A comparison of formation energy, density, bulk modulus and shear modulus for crystals of space group I4/mmm

For this report, the formation energy, density, bulk modulus and shear modulus of 15 crystals of space group I4/mmm were calculated with PBEsol using the unnamed plane-wave code, and the results are collected in the following table.

```
crystal        formation energy (eV/atom)  density (g/cm³)  bulk modulus (GPa)  shear modulus (GPa)
TiTaGe                             −0.518             10.0               158.5                   40
TiNbAl12W2                         −0.281              5.7               138.4                   99
Zr3C2N                             −1.302              6.9               248.6                  183
TiTaAl2                            −0.334              7.4               144.3                   74
Fe2NiPt5                           −0.170             17.2               247.9                  104
Ni3PtSi4Ge4                        −0.355              7.2               140.6                   38
V4Pd5                              −0.204              9.8               215.1                   50
HfTa2C3                            −0.802             14.1               312.3                  224
Ti2GaCu                            −0.332              6.6               137.2                   42
Pd3Mo                              −0.090             11.9               243.9                  105
Sr2AlO4                            −2.747              5.0               122.3                   61
W3Si4                              −0.394             11.5               245.7                  189
Ba4ZrHf2TiO12                      −3.361              7.4               169.8                  105
Co2Ni3Si10                         −0.533              5.0               176.2                   78
HfCu2Si2                           −0.443              8.7               161.5                   69
```

At 224 GPa, the shear modulus of HfTa2C3 is the highest in the table, whereas Ni3PtSi4Ge4 has the lowest shear modulus, with 38 GPa. There is a tendency in the table for a higher bulk modulus to go together with a higher shear modulus, even if not every crystal fits it. One exception can be seen when comparing V4Pd5 with TiNbAl12W2. Although V4Pd5 has the higher bulk modulus (215.1 GPa against 138.4 GPa), its shear modulus of 50 GPa is lower than that of TiNbAl12W2, which is 99 GPa. The crystals TiTaGe and Sr2AlO4 break the pattern as well, since TiTaGe combines the higher bulk modulus of the two (158.5 GPa vs. 122.3 GPa) with a lower shear modulus (40 GPa vs. 61 GPa).